The data set covers 7 point defects in crystals that contain copper. For each of them it gives the maximum atomic spin moment and change in volume per atom, calculated with r2SCAN using VASP 6.6.1.

| crystal | crystal structure | defect | max. spin moment of an atom (μB) | change in volume (%) |
|---|---|---|---|---|
| Al2Cu | P-3m1 | Mn-doped, cell of 27 atoms | 3.4 | 0.4 |
| CrCuS2 | R3m | Al-doped, cell of 28 atoms | 3.0 | 0.2 |
| CoCu2 | I4/mmm | 25% Fe | 3.0 | 1.0 |
| Cu | fcc | 6.25% V | 2.1 | 2.4 |
| InCuO2 | R-3m | Co-doped, cell of 28 atoms | 2.1 | 0.2 |
| GaCuSe2 | I-42d | 25% Hf | 0.4 | 3.5 |
| LaCuO2 | R-3m | 25% Cd | 0.2 | 3.4 |

Across the table, a smaller maximum atomic spin moment is mostly found in crystals whose change in volume per atom is larger. One exception is CoCu2 with 25% Fe: its change in volume per atom is larger than that of Co-doped InCuO2 (1.0 % against 0.2 %), yet its maximum atomic spin moment is larger, at 3.0 μB against 2.1 μB.